Computed band gap and density for a set of crystals that contain cadmium

The following table gives 8 crystals that contain cadmium together with their band gap and density, as obtained from rSCAN calculations run in GPAW.

| crystal | structure | band gap (eV) | density (g/cm³) |
|---|---|---|---|
| CdPd | CsCl type | 0.0 | 10.710 |
| Cd2Pt | antifluorite | 0.0 | 10.774 |
| CdAg | CsCl type | 0.0 | 9.799 |
| Zn2CdHg3O6 | P3m1 | 0.0 | 8.585 |
| CdS | rock salt | 0.7 | 5.938 |
| CdSe | zinc blende | 1.0 | 5.538 |
| Cd4SiSnO8 | F-43m | 1.2 | 6.727 |
| CdZnS2 | P3m1 | 1.9 | 4.516 |

A higher density and a smaller band gap tend to go together in these crystals, even if not every crystal fits the pattern. Look at Cd4SiSnO8 and CdS to see that the rule is not strict: Cd4SiSnO8 has a higher density (6.727 g/cm³ against 5.938 g/cm³), but a larger band gap (1.2 eV against 0.7 eV).